The table below lists the volume per atom and minimum direct gap of 8 crystals of space group Pmmm, as calculated with LDA in CP2K.

```
crystal    volume per atom (Å³)  minimum direct gap (eV)
Mg3ZnF8                   10.85                     5.16
Mg3CdF8                   11.89                     4.79
K4BrCl3                   25.28                     4.53
Mg3HgF8                   12.28                     2.80
CsCdI2Br                  36.38                     1.20
Sc2AlInN4                 10.63                     0.69
Y2ScInN4                  12.86                     0.53
Sc3GaN4                   10.53                     0.33
```

The volume per atom ranged from 10.53 Å³ for Sc3GaN4 to 36.38 Å³ for CsCdI2Br. Knowing the volume per atom of a crystal in this table gave little indication of its minimum direct gap. It is known that LDA tends to underestimate volumes slightly, and the densities are correspondingly slightly overestimated.